## Crystals of two elements: calculated Fermi velocities

For 10 crystals of two elements, the Fermi velocities were calculated with LDA in FLEUR and are given in the table. The geometries used here come from an earlier relaxation with PBEsol. Unlike the other columns, the mean atomic mass is not calculated but taken from the formula.

| crystal | structure | mean atomic mass (u) | mean Fermi velocity (×10⁵ m/s) |
|---|---|---|---|
| AuSn | R-3m | 157.84 | 13.4 |
| AgPt | NiAs type | 151.48 | 8.5 |
| IrRu | P4/mmm | 146.64 | 7.0 |
| FePt | P4/mmm | 125.46 | 4.6 |
| Co3Au | Cu3Au type | 93.44 | 3.3 |
| SiSb | WC type | 74.92 | 12.0 |
| Ni2Mo | Immm | 71.11 | 3.9 |
| TaAl3 | I4/mmm | 65.47 | 3.4 |
| CoCu | CsCl type | 61.24 | 3.2 |
| Fe3Si | Cu3Au type | 48.91 | 1.7 |

The values of Fermi velocity span from 13.4 ×10⁵ m/s for AuSn down to 1.7 ×10⁵ m/s for Fe3Si. In general, the Fermi velocity is higher where the mean atomic mass is higher. IrRu has a higher mean atomic mass than SiSb, 146.64 u against 74.92 u. Its Fermi velocity is nevertheless lower, 7.0 ×10⁵ m/s against 12.0 ×10⁵ m/s. Another exception concerns Co3Au and Ni2Mo. The mean atomic mass of Co3Au is higher (93.44 u against 71.11 u), but its Fermi velocity is lower (3.3 ×10⁵ m/s against 3.9 ×10⁵ m/s for Ni2Mo).